This table contains 14 crystals with the Heusler structure that contain ruthenium and their elastic constant C12 and Poisson's ratio, each calculated with PBEsol in the unnamed code.

```
crystal,C12 (GPa),Poisson's ratio
AlRu2W,267.6,0.403
TaCuRu2,232.9,0.359
TiTaRu2,211.8,0.357
CoRu2Sn,186.0,0.347
Ti2RuMo,139.6,0.344
AlRu2Mo,218.2,0.338
Ru2SiGe,145.8,0.329
TaFeRu2,199.5,0.314
Al2NiRu,156.2,0.295
ScTaRu2,126.4,0.289
AlGaRu2,169.8,0.288
TaAlRu2,161.5,0.270
Al2CoRu,138.3,0.258
Al2RhRu,130.9,0.255
```

The Poisson's ratio is mostly higher where the elastic constant C12 is higher, though not in every case. AlGaRu2 and Ti2RuMo run against this tendency: AlGaRu2 has the higher elastic constant C12 (169.8 GPa against 139.6 GPa), yet its Poisson's ratio is lower (0.288 against 0.344). AlRu2Mo and CoRu2Sn form a further exception: AlRu2Mo has the higher elastic constant C12 (218.2 GPa against 186.0 GPa), yet its Poisson's ratio is lower than that of CoRu2Sn (0.338 against 0.347).